## Table of volume per atom and maximum zone-centre phonon frequency without LO shift for crystals that contain oxygen

The table lists the volume per atom and maximum zone-centre phonon frequency without LO shift of 15 crystals that contain oxygen. All values were calculated with SevenNet-0 in SevenNet.

| crystal | structure | volume per atom (Å³) | max. phonon at Γ, no LO shift (cm⁻¹) |
|---|---|---|---|
| ScAuO3 | C2/c | 13.255 | 594 |
| Ca2TaBiO6 | Pmm2 | 16.795 | 793 |
| Ba2ZrTaO6 | Fm-3m | 14.772 | 637 |
| Ba3Zr2HfO9 | P4/mmm | 15.214 | 718 |
| K2Sn2O3 | R-3m | 22.551 | 624 |
| AlCuO2 | I-42d | 11.416 | 734 |
| La3NbO7 | Cmmm | 15.680 | 637 |
| SrTi2PbO6 | P4mm | 12.565 | 770 |
| Ti2N2O | Cmc2_1 | 16.487 | 726 |
| SrCuOF | P4/nmm | 14.138 | 373 |
| MgZr2PbO6 | R3m | 15.082 | 784 |
| Ca2CoReO6 | I4/m | 11.977 | 717 |
| TiSnPb2O6 | I4mm | 13.448 | 747 |
| HfAl2PbO6 | R32 | 10.656 | 780 |
| Ca2TaBiO6 | P4/mmm | 15.057 | 768 |

Knowing the volume per atom of a crystal in this table says little about its maximum zone-centre phonon frequency without LO shift. Averaged over the 4 crystals that contain lead, the maximum zone-centre phonon frequency without LO shift is 770 cm⁻¹. Averaged over all others, it is 666 cm⁻¹.